### On the distance to the site's neighbours, change in volume per atom and density of states near the Fermi level of point defects in crystals that contain nitrogen

The table below lists the distance to the site's neighbours, change in volume per atom and density of states near the Fermi level of 9 point defects in crystals that contain nitrogen. All values were calculated with PBEsol in VASP 6.6.1.

```
crystal    crystal structure                      defect  mean distance to neighbours (Å)  change in volume (%)  DOS within 0.4 eV of the Fermi level (states/eV per atom)
Hf2Ti2CN3               R-3m                     8.33% P                             2.36                  3.34                                                      0.319
TiN                rock salt  Sn-doped, cell of 32 atoms                             2.14                  2.37                                                      0.365
Ta2W3CN4               P-6m2   S-doped, cell of 40 atoms                             2.32                  1.61                                                      0.371
Ti2N                I4_1/amd                       10% C                             2.07                  0.59                                                      0.478
Ti2TaWN4                P3m1                     12.5% O                             2.23                 −0.04                                                      0.406
Ga3AsPN                   Cm                       25% S                             2.43                 −0.29                                                      0.102
ZrTi2N3                P-3m1  Hf-doped, cell of 24 atoms                             2.21                 −0.30                                                      0.371
ZrTiN2                  C2/m                    16.7% Hf                             2.19                 −0.36                                                      0.393
TaNbN2                  P3m1                    16.7% Mo                             2.16                 −0.47                                                      0.247
```

No clear trend links the distance to the site's neighbours to the change in volume per atom here. At 3.34 %, the change in volume per atom of Hf2Ti2CN3 with 8.33% P is the largest in the table. At the other end stands TaNbN2 with 16.7% Mo, with −0.47 %.